The table lists the ionisation energy and mean nearest-neighbour distance of 14 sheets that contain tellurium, calculated with r2SCAN+rVV10 in VASP.

| crystal | form | ionisation energy (eV) | mean nearest-neighbour distance (Å) |
|---|---|---|---|
| GaTeCl | single layer | 6.80 | 2.33 |
| SiTe2 | single layer | 5.34 | 2.52 |
| GeBiSbTe4 | 2 layers | 4.86 | 3.01 |
| SnTe | single layer | 4.22 | 2.90 |
| MoTe2 | 2 layers | 5.04 | 2.72 |
| WTe2 | 2 layers | 4.86 | 2.72 |
| BiSbTe2Se | single layer | 5.32 | 3.01 |
| Bi2Te3 | parallel, Te over Te | 5.49 | 3.10 |
| SnSb2Te4 | 2 layers | 4.78 | 3.06 |
| GeSnSb4Te8 | 2 layers | 4.73 | 3.00 |
| InTe | 3 layers | 5.17 | 2.81 |
| Bi2Sb2Te4SeS | single layer | 5.30 | 2.96 |
| Ge4TeSe3 | single layer | 4.63 | 2.55 |
| BiSbTe2S | single layer | 5.35 | 2.97 |

Between the ionisation energy and the mean nearest-neighbour distance of these crystals there is no clear connection. Bi2Te3 has the largest mean nearest-neighbour distance in the table, at 3.10 Å, and GaTeCl the smallest, at 2.33 Å.